Change in volume per atom and maximum gap near the Fermi level of tin-doped crystals that contain oxygen

Using VASP 6.6.1, the change in volume per atom and maximum gap near the Fermi level of the 11 tin-doped crystals that contain oxygen collected in this table were computed with PBE.

```
crystal    crystal structure                                                             defect  change in volume (%)  max. gap near the Fermi level (eV)
TaInO4                  Cmmm  Sn-doped, +2% biaxial strain in the (100) plane, cell of 24 atoms                  0.28                                1.96
TaNbO5                  Pmm2                                         Sn-doped, cell of 28 atoms                  1.20                                1.93
Ba2TaBiO6                R-3                                         Sn-doped, cell of 40 atoms                 -1.26                                0.57
Sc2AlInO6                 R3                                         Sn-doped, cell of 40 atoms                  0.88                                2.52
Zn2CdO3                 P3m1                                         Sn-doped, cell of 24 atoms                  0.47                                0.38
YBi2ClO4              P4/mmm                                         Sn-doped, cell of 32 atoms                 -0.69                                0.55
SrTiO3      cubic perovskite                                         Sn-doped, cell of 40 atoms                  1.70                                1.88
Al2SiO5                 Pnnm                                         Sn-doped, cell of 32 atoms                  7.81                                2.72
LuAlO3                   R3m                                         Sn-doped, cell of 35 atoms                  0.14                                1.77
CrAl3O6                   R3                                         Sn-doped, cell of 40 atoms                  3.68                                2.00
K2NbSbO6               Fm-3m                                         Sn-doped, cell of 40 atoms                  1.19                                1.30
```

- Crystals with a larger change in volume per atom tend to have a larger maximum gap near the Fermi level as well.
- An exception is Sn-doped SrTiO3: its change in volume per atom (1.70 %) is larger than that of Sn-doped Sc2AlInO6 (0.88 %), yet its maximum gap near the Fermi level, 1.88 eV, is smaller than that of Sn-doped Sc2AlInO6 (2.52 eV).
- At the upper end of the range of maximum gap near the Fermi level lies Sn-doped Al2SiO5 with 2.72 eV, and at the lower end Sn-doped Zn2CdO3 with 0.38 eV.
- The 4 crystals that contain aluminium have a mean maximum gap near the Fermi level of 2.25 eV, compared with 1.22 eV for the rest.